The following values of substitution energy, change in volume per atom and distance to the site's neighbours were calculated for 9 indium-doped crystals with MACE-MPA-0, using MACE 0.3.16.

```
crystal,crystal structure,defect,substitution energy (eV),change in volume (%),mean distance to neighbours (Å)
Th2SbN2,I4/mmm,"In-doped, −2% biaxial strain in the (001) plane, cell of 25 atoms",0.8,-0.3,3.83
Y2MgC2,P-6m2,"In-doped, cell of 35 atoms",-0.4,0.2,2.23
Al2GaN3,Pm,"In-doped, cell of 24 atoms",1.7,2.8,2.11
AlGaO3,R3c,"In-doped, cell of 40 atoms",1.3,1.9,2.16
ZrGeO4,I4_1/a,"In-doped, cell of 24 atoms",2.2,4.2,2.06
Mg2ZnCdO4,Amm2,"In-doped, cell of 32 atoms",0.3,2.5,2.12
AlGa,R-3m,"In-doped, cell of 32 atoms",0.4,1.9,3.00
LiTlPd2,I4/mmm,"In-doped, cell of 32 atoms",-0.8,-0.4,2.84
BaMgAgGe2,I-4m2,"In-doped, cell of 45 atoms",0.4,1.2,2.86
```

- The substitution energy ranges from −0.8 eV for In-doped LiTlPd2 to 2.2 eV for In-doped ZrGeO4.
- In most cases, a larger change in volume per atom goes with a higher substitution energy.
- The tendency does not hold for In-doped Mg2ZnCdO4 and In-doped Th2SbN2. The change in volume per atom of In-doped Mg2ZnCdO4 is larger, 2.5 % against −0.3 %, but its substitution energy, 0.3 eV, is lower than that of In-doped Th2SbN2, 0.8 eV.
- Averaged over the 3 crystals that contain oxygen, the substitution energy is 1.3 eV, against 0.3 eV for the rest.

Neutral defects are assumed throughout. The reference for exchanged atoms is the pure elements.